Using Quantum ESPRESSO with PBE, formation energy, band gap and effective electron mass were calculated for 11 crystals of space group Pmm2. The table gives the results.

| crystal | formation energy (eV/atom) | band gap (eV) | electron mass (mₑ) |
|---|---|---|---|
| KScHf2O6 | −3.110 | 2.914 | 2.5 |
| MgZn2CdTeS3 | −0.803 | 0.624 | 0.1 |
| KHf2BiO6 | −2.676 | 3.204 | 1.3 |
| ScTaPb2O6 | −2.347 | 2.558 | 0.3 |
| BaSrZrTiO6 | −3.194 | 2.461 | 0.7 |
| Zn2Cd2TeS3 | −0.610 | 0.380 | 0.1 |
| Zr3HfO8 | −3.418 | 4.145 | 0.9 |
| Sc2AlGaIn2N6 | −0.637 | 1.450 | 0.2 |
| ScTaSn2O6 | −2.289 | 1.687 | 0.4 |
| BaZr2SnO6 | −2.831 | 2.933 | 0.8 |
| Ba3HfTi2O9 | −3.171 | 2.183 | 0.8 |

- The 4 crystals that contain hafnium have a mean effective electron mass of 1.4 mₑ. The others average 0.4 mₑ.
- Sorting by effective electron mass puts the crystals roughly, but not strictly, in order of rising band gap.
- KScHf2O6 and Zr3HfO8 go against this: KScHf2O6 has the larger effective electron mass (2.5 mₑ against 0.9 mₑ), yet its band gap is smaller, 2.914 eV against 4.145 eV.
- Compare Ba3HfTi2O9 with ScTaPb2O6 as well. The effective electron mass of Ba3HfTi2O9 is larger (0.8 mₑ vs 0.3 mₑ), while the band gap of Ba3HfTi2O9 is smaller (2.183 eV vs 2.558 eV).

As a rule, PBE underestimates band gaps compared with measurement. These calculations say nothing about whether every crystal here can be made. Several may exist only on paper.